Below you will find 9 crystals that contain barium with their minimum optical phonon frequency, mean nearest-neighbour distance, formation energy and maximum zone-centre phonon frequency without LO shift, all of them computed with SevenNet-0+D3(BJ) in SevenNet 0.13.0.

| crystal | structure | min. optical phonon at Γ (cm⁻¹) | mean nearest-neighbour distance (Å) | formation energy (eV/atom) | max. phonon at Γ, no LO shift (cm⁻¹) |
|---|---|---|---|---|---|
| BaMgS2O7 | Ama2 | −475.75 | 1.724 | −1.901 | 1158.5 |
| BaTiAl2O6 | R32 | −300.18 | 1.922 | −2.807 | 824.8 |
| BaZrAl2O6 | R32 | −230.74 | 2.000 | −2.989 | 777.0 |
| BaAl2SnO6 | R32 | −217.88 | 2.009 | −2.447 | 744.9 |
| Ba2AgSbO6 | I4/m | 91.13 | 2.173 | −1.810 | 618.3 |
| Ba2ZrTiO6 | Fm-3m | 111.59 | 2.190 | −3.291 | 776.0 |
| Ba2TiPbO6 | P4/mmm | −307.27 | 2.198 | −2.502 | 666.2 |
| BaSrZr2O6 | Amm2 | −29.44 | 2.236 | −3.330 | 758.2 |
| CsBaI3 | cubic perovskite | 10.43 | 3.571 | −1.926 | 126.0 |

There is a general tendency for the maximum zone-centre phonon frequency without LO shift to fall as the mean nearest-neighbour distance rises, though not in every case. BaSrZr2O6 and Ba2AgSbO6 go against this. The mean nearest-neighbour distance of BaSrZr2O6 is larger (2.236 Å against 2.173 Å), but its maximum zone-centre phonon frequency without LO shift is higher than that of Ba2AgSbO6 (758.2 cm⁻¹ against 618.3 cm⁻¹). The mean nearest-neighbour distance ranges from 1.724 Å for BaMgS2O7 to 3.571 Å for CsBaI3.

To read the phonon table: negative frequencies are imaginary frequencies. When one appears, the structure cannot be stable in this form.